For 10 crystals of space group R3m, the band gaps were calculated with PBEsol, using GPAW. The table collects the results. The structures used here come from an earlier relaxation with rev-vdW-DF2. Unlike the other columns, the mean atomic mass comes from the chemical formula, not from the calculations.

```
crystal    mean atomic mass (u)  band gap (eV)
B2TeC                        40            0.0
Mn2PBr                       55            0.0
Mn2SbBr                      78            0.0
MnBiO3                       62            0.0
ScGeSbTe4                   107            0.3
GeS                          52            0.4
HgPbSeS                     130            0.4
WS2                          83            1.0
SrPbSbI                     136            1.2
SrPbAsI                     124            1.3
```

In general, the mean atomic mass is higher where the band gap is larger, though not in every case. The tendency does not hold for GeS and Mn2SbBr. The band gap of GeS is larger (0.4 eV against 0.0 eV), but its mean atomic mass is lower (52 u against 78 u). The 3 crystals that contain lead have a mean band gap of 1.0 eV, the others one of 0.2 eV. A calculated result does not mean that the crystal can be made. Some of these crystals are so far only on paper.